Listed below are 12 crystals of space group I4/mmm that contain platinum, each with its mean nearest-neighbour distance, density of states near the Fermi level and formation energy as calculated with r2SCAN in VASP.

```
crystal,mean nearest-neighbour distance (Å),DOS within 0.2 eV of the Fermi level (states/eV per atom),formation energy (eV/atom)
PtGe2,2.561,0.48,0.134
Au8Pt,2.884,0.28,0.003
VPt8,2.707,0.99,-0.296
Ni2PtSi6,2.361,0.26,-0.355
BaPt2B2,2.423,0.27,-0.429
V3Pt4,2.600,0.88,-0.470
NbAl5Pt2,2.591,0.39,-0.695
Ta3Pt4,2.720,0.45,-0.728
LaPt2B2C,1.962,0.34,-0.751
TaPt2,2.743,0.38,-0.807
LuPt2Si2,2.520,0.53,-1.027
HfPt2,2.781,0.50,-1.133
```

At the top of the range in formation energy stands PtGe2 with 0.134 eV/atom, while HfPt2, with -1.133 eV/atom, sits at the bottom. In this table the formation energy and the density of states near the Fermi level show no clear relation.